Here we collect the mean nearest-neighbour distance, ionisation energy and minimum direct gap of 9 films with (110) faces that contain phosphorus. The values come from calculations with PBEsol, run in Quantum ESPRESSO 7.5.

```
crystal,crystal structure,film,mean nearest-neighbour distance (Å),ionisation energy (eV),minimum direct gap (eV)
AlPO4(110),C222_1,10.2 Å,1.578,8.163,5.18
ScPO4(110),I4_1/amd,9.3 Å,1.644,7.861,4.29
GaP(110),zinc blende,11.6 Å,2.336,5.316,1.64
Ga5As2P3(110),–,"10 Å, As at the surface",2.348,5.010,1.45
BP(110),zinc blende,12.8 Å,1.932,5.510,1.41
InP(110),–,"8 Å, P at the surface",2.521,5.226,1.26
ZnSnP2(110),I-42d,7.9 Å,2.375,5.165,1.10
Al2SbP(110),–,"9 Å, P at the surface",2.447,5.128,0.71
In3As2P(110),–,"13 Å, P at the surface",2.583,4.976,0.55
```

In most cases, a larger mean nearest-neighbour distance comes with a lower ionisation energy. InP(110) and Ga5As2P3(110) go against this trend. InP(110) has the larger mean nearest-neighbour distance of the two, 2.521 Å against 2.348 Å. Yet its ionisation energy is higher: 5.226 eV against 5.010 eV. The ionisation energy ranges from 4.976 eV for In3As2P(110) to 8.163 eV for AlPO4(110).